# Computed values of maximum atomic spin moment and gap between filled and empty levels for point defects in crystals that contain gallium

The table below lists the maximum atomic spin moment and gap between filled and empty levels of 7 point defects in crystals that contain gallium, as calculated with PBE in GPAW. The underlying structures are those obtained from an earlier relaxation with PBEsol.

\begin{tabular}{lrrrr}
\hline
crystal & crystal structure & defect & max. spin moment of an atom (μB) & gap between filled and empty levels (eV) \\
\hline
AlGaO3 & P2\_1 & 16.7\% N & 0.3 & 0.732 \\
ScAl2GaN4 & Pm & N vacancy (next to 1 Al, 1 Ga and 2 Sc), +3\% biaxial strain in the (010) plane, cell of 31 atoms & 0.1 & 0.327 \\
Al3GaB2N6 & Cm & Pb-doped, cell of 36 atoms & 0.1 & 0.176 \\
GaInN2 & Pmc2\_1 & In vacancy, cell of 31 atoms & 0.2 & 0.153 \\
AlGa2InO6 & R3 & Ti-doped, cell of 40 atoms & 0.6 & 0.000 \\
GaInP2 & R3m & In-on-P antisite (next to 1 Ga and 3 In), cell of 28 atoms & 0.0 & 0.000 \\
AlGa2N3 & Cm & Ga vacancy (site 4 of 4), cell of 23 atoms & 0.3 & 0.000 \\
\hline
\end{tabular}

Knowing the gap between filled and empty levels of a crystal in the table gives little indication of its maximum atomic spin moment.